Calculations with r2SCAN in VASP 6.6.1 were carried out for 9 point defects in crystals that contain scandium, and the resulting distance to the site's neighbours and density of states near the Fermi level are collected in the table.

```
crystal,crystal structure,defect,mean distance to neighbours (Å),DOS within 0.4 eV of the Fermi level (states/eV per atom)
Sc2Al,P6_3/mmc,"Ga-doped, cell of 36 atoms",3.0842,1.026
ScRu2,P6_3/mmc,25% Hf,3.0547,0.964
ScOs2,P6_3/mmc,"Mg-doped, cell of 36 atoms",3.0624,0.837
ScIr2,cubic Laves,"Y-doped, cell of 24 atoms",3.1342,0.753
ScNi2,cubic Laves,"Zr-doped, cell of 24 atoms",2.8756,0.749
ScAl2,cubic Laves,"Ge-doped, cell of 24 atoms",2.6933,0.462
ScInCu2,Heusler,"Pb-doped, cell of 32 atoms",2.8306,0.305
Sc3TiN4,Pm-3m,8.33% Cd,2.3212,0.170
ScN,rock salt,6.25% Hf,2.2168,0.073
```

Density of states near the Fermi level and distance to the site's neighbours follow each other loosely: the crystals with a higher density of states near the Fermi level are mostly those with a larger distance to the site's neighbours. Exceptions exist, such as ScRu2 with 25% Hf compared with Y-doped ScIr2. The density of states near the Fermi level of ScRu2 with 25% Hf (0.964 states/eV per atom) is higher than that of Y-doped ScIr2 (0.753 states/eV per atom), but its distance to the site's neighbours (3.0547 Å) is smaller than 3.1342 Å. Of all entries, Y-doped ScIr2 has the largest distance to the site's neighbours, at 3.1342 Å, while ScN with 6.25% Hf has the smallest distance to the site's neighbours, at 2.2168 Å.